Listed below are the calculated volume per atom and density of 11 crystals that contain silicon. The calculations were done with PBE in VASP 6.6.1. Unlike the other columns, the mean atomic mass does not come from the calculations but simply from the formula.

<table>
<tr><th>crystal</th><th>structure</th><th>volume per atom (Å³)</th><th>density (g/cm³)</th><th>mean atomic mass (u)</th></tr>
<tr><td>Si3Bi2TeSe2</td><td>P1</td><td>26.3</td><td>6.2</td><td>98.5</td></tr>
<tr><td>TaSi2</td><td>fluorite</td><td>18.5</td><td>7.1</td><td>79.0</td></tr>
<tr><td>Si2Cl</td><td>P3m1</td><td>29.5</td><td>1.7</td><td>30.5</td></tr>
<tr><td>SiO2</td><td>Imm2</td><td>16.6</td><td>2.0</td><td>20.0</td></tr>
<tr><td>BeSi</td><td>I-4m2</td><td>14.9</td><td>2.1</td><td>18.5</td></tr>
<tr><td>MoSi4</td><td>Pm-3m</td><td>21.4</td><td>3.2</td><td>41.7</td></tr>
<tr><td>Si2C</td><td>antifluorite</td><td>12.9</td><td>2.9</td><td>22.7</td></tr>
<tr><td>Si5O</td><td>P-62m</td><td>16.5</td><td>2.6</td><td>26.1</td></tr>
<tr><td>Ti2Si</td><td>cubic Laves</td><td>16.1</td><td>4.3</td><td>41.3</td></tr>
<tr><td>SiB2</td><td>fluorite</td><td>9.7</td><td>2.8</td><td>16.6</td></tr>
<tr><td>MgSi2N2</td><td>Cmmm</td><td>14.5</td><td>2.5</td><td>21.7</td></tr>
</table>

The volume per atom ranges from 9.7 Å³ for SiB2 to 29.5 Å³ for Si2Cl. Looking down the table, one sees that the volume per atom mostly follows the mean atomic mass: crystals with a higher mean atomic mass usually have a larger volume per atom. The trend does not hold for TaSi2 and Si2Cl. Although TaSi2 has the higher mean atomic mass of the two (79.0 u against 30.5 u), its volume per atom is smaller than that of Si2Cl (18.5 Å³ against 29.5 Å³).